## Minimum optical phonon frequency, density and minimum direct gap for crystals that contain aluminium

The following 11 crystals that contain aluminium are listed with their minimum optical phonon frequency, density and minimum direct gap, as calculated in the unnamed plane-wave code with HSE06.

```
crystal     structure  min. optical phonon at Γ (cm⁻¹)  density (g/cm³)  minimum direct gap (eV)
AlGaCu2Te4        I-4                               58             5.51                    1.679
Al2CuAsSe2      I-4m2                               67             4.36                    1.829
AlCd2AuSe4      I-42m                               16             5.97                    1.200
Al2In3P5          R3m                               45             3.90                    2.046
AlCuS2          I-42d                               79             3.44                    3.146
Al2CuAsS2       I-4m2                               80             3.54                    2.024
Li2Al2SeS3         C2                              110             2.45                    4.358
AlGaS5            I-4                             -147             2.86                    2.981
AlGaCu2S4         I-4                               80             3.88                    2.604
YAlCO          P6_3mc                              107             4.50                    3.131
AlGaCu2Se4        I-4                               63             5.08                    1.784
```

In most cases, the larger the minimum direct gap, the lower the density. Compare YAlCO and Al2CuAsS2: minimum direct gap 3.131 eV against 2.024 eV, density 4.50 g/cm³ against 3.54 g/cm³. Here the larger minimum direct gap comes with a density that is higher. Of the crystals listed, 5 contain sulfur. Their mean density is 3.23 g/cm³, against 4.89 g/cm³ for the others. A negative frequency in this table stands for an imaginary mode, which shows that the structure as given is not stable.